For 10 crystals that contain indium, we calculated the mean nearest-neighbour distance, elastic constant C33 and elastic constant C12 with SevenNet-0, using SevenNet. The results are collected in the table. Unlike the other columns, the mean atomic mass comes straight from the formula and not from the calculations. The calculations say nothing about whether each of these crystals can be made. Some of them have so far existed only on paper.

```json
[
  {"crystal": "AlIn3O6 (R3)", "mean atomic mass (u)": 46.74, "mean nearest-neighbour distance (Å)": 2.02, "C33 (GPa)": 212, "C12 (GPa)": 142},
  {"crystal": "In2Co3 (P-3m1)", "mean atomic mass (u)": 81.29, "mean nearest-neighbour distance (Å)": 2.50, "C33 (GPa)": 120, "C12 (GPa)": 134},
  {"crystal": "AlInGeSnO6 (R3)", "mean atomic mass (u)": 42.91, "mean nearest-neighbour distance (Å)": 1.99, "C33 (GPa)": 143, "C12 (GPa)": 119},
  {"crystal": "InCuF4 (R-3m)", "mean atomic mass (u)": 42.39, "mean nearest-neighbour distance (Å)": 2.21, "C33 (GPa)": 104, "C12 (GPa)": 86},
  {"crystal": "LiMn6In3Sb3 (P-6m2)", "mean atomic mass (u)": 80.49, "mean nearest-neighbour distance (Å)": 2.71, "C33 (GPa)": 140, "C12 (GPa)": 67},
  {"crystal": "LaGaIn (P-6m2)", "mean atomic mass (u)": 107.82, "mean nearest-neighbour distance (Å)": 2.95, "C33 (GPa)": 44, "C12 (GPa)": 63},
  {"crystal": "In3SbAsN (P3m1)", "mean atomic mass (u)": 92.52, "mean nearest-neighbour distance (Å)": 2.46, "C33 (GPa)": 91, "C12 (GPa)": 47},
  {"crystal": "GaInBi2 (P4/mmm)", "mean atomic mass (u)": 150.63, "mean nearest-neighbour distance (Å)": 3.27, "C33 (GPa)": 46, "C12 (GPa)": 39},
  {"crystal": "GaIn6As7 (R3m)", "mean atomic mass (u)": 91.65, "mean nearest-neighbour distance (Å)": 2.64, "C33 (GPa)": 67, "C12 (GPa)": 32},
  {"crystal": "MgInAsSe (R3m)", "mean atomic mass (u)": 73.25, "mean nearest-neighbour distance (Å)": 2.63, "C33 (GPa)": 74, "C12 (GPa)": 30}
]
```

Of all crystals in the table, AlIn3O6 has the highest elastic constant C12 (142 GPa), and MgInAsSe has the lowest elastic constant C12 (30 GPa). As a tendency, a crystal with a higher elastic constant C12 also has a higher elastic constant C33. One exception is LaGaIn, whose elastic constant C12 of 63 GPa is higher than the 30 GPa of MgInAsSe, whilst its elastic constant C33, 44 GPa, is lower than 74 GPa. On average, the elastic constant C12 is 36 GPa for the 3 crystals that contain arsenic. For the remaining crystals it is 93 GPa.